The table lists 13 films that contain aluminium. For each, the mean nearest-neighbour distance and surface energy come from SevenNet-l3i5 calculations run in SevenNet.

| crystal | crystal structure | film | mean nearest-neighbour distance (Å) | surface energy (J/m²) |
|---|---|---|---|---|
| Al2CoRu(110) | P4/mmm | 10.3 Å | 2.4699 | 2.1 |
| AlNi3(111) | Cu3Au type | 6.1 Å | 2.4851 | 2.0 |
| CrAlMo(110) | I4mm | 6.5 Å | 2.5376 | 1.9 |
| AlCo2Pt(110) | Pmmm | 6.4 Å | 2.4845 | 1.8 |
| TiAl2(010) | Cmmm | 6.0 Å | 2.7346 | 1.5 |
| Al5Ni2Cu2Pt(11-20) | P3m1 | 4.0 Å | 2.4293 | 1.3 |
| ThAl2(11-20) | P6/mmm | 8.8 Å | 2.7964 | 1.2 |
| Al3Ir(11-20) | R-3m | 8.6 Å | 2.5265 | 1.2 |
| AlPt(110) | CsCl type | 4.3 Å | 2.5550 | 1.0 |
| AlGa2InP4(010) | Cm | 5.9 Å | 2.3746 | 0.7 |
| Al2O3(100) | C2/m | 11.6 Å | 1.8007 | 0.6 |
| AlGa2In2As5(11-20) | R3m | 6.3 Å | 2.5096 | 0.5 |
| AlGa2SbAs2(100) | Pmn2_1 | 4.1 Å | 2.4716 | 0.5 |

Close in mean nearest-neighbour distance (2.4851 Å for AlNi3(111), 2.4716 Å for AlGa2SbAs2(100)), the two differ clearly in surface energy: 2.0 J/m² and 0.5 J/m². I see no clear link between the mean nearest-neighbour distance and the surface energy here. For the 3 crystals that contain gallium, the surface energy averages 0.6 J/m². The remaining crystals average 1.5 J/m².